**Table of surface energy and band gap for films that contain lead**

Calculated values of surface energy and band gap are tabulated for 18 films that contain lead. The method is PBEsol and the program VASP.

```
crystal,crystal structure,film,surface energy (J/m²),band gap (eV)
YAuPb(110),half-Heusler,14.3 Å,1.199,0.000
Pb3Se2S(100),Immm,4.3 Å,0.268,1.577
MoPb2(0001),P6_422,7.6 Å,0.348,0.000
Cd2Pb3Te5(100),C2/m,12.8 Å,0.358,0.662
Li4Ag2PbBi(11-20),R3m,11.8 Å,0.633,0.000
BaPb(001),Cmcm,12.0 Å,0.535,0.000
GePbSeS(100),Pmn2_1,6.1 Å,0.440,0.427
MgPbSeS(11-20),P-6m2,7.9 Å,0.339,1.623
HgSnPb2(010),Cm,3.4 Å,0.453,0.000
PbS(001),rock salt,14.6 Å,0.277,0.651
Mg2Pb(111),antifluorite,8.0 Å,0.456,0.207
PbCl2(110),fluorite,7.3 Å,0.232,3.023
PtPb(10-10),NiAs type,7.5 Å,0.828,0.000
Sn2Pb3Te4Se(100),I4mm,4.5 Å,0.255,0.936
Si3Ge3PbC(010),Cm,3.8 Å,0.851,0.000
SnPb4Te5(11-20),R-3m,9.1 Å,0.325,0.697
PbSe(110),rock salt,13.1 Å,0.401,0.738
Sn2PbS3(11-20),P-3m1,8.2 Å,0.273,0.857
```

The band gap tends to fall as the surface energy rises. Mg2Pb(111) and MoPb2(0001) go against this: Mg2Pb(111) has the higher surface energy (0.456 J/m² against 0.348 J/m²), yet its band gap is larger (0.207 eV against 0.000 eV). Likewise, MgPbSeS(11-20) and Sn2PbS3(11-20) do not follow the pattern. MgPbSeS(11-20) has the higher surface energy, 0.339 J/m² against 0.273 J/m². Its band gap, however, is larger than the one obtained for Sn2PbS3(11-20): 1.623 eV compared with 0.857 eV. At 1.199 J/m², the surface energy of YAuPb(110) is the highest in the table. That of PbCl2(110), 0.232 J/m², is the lowest.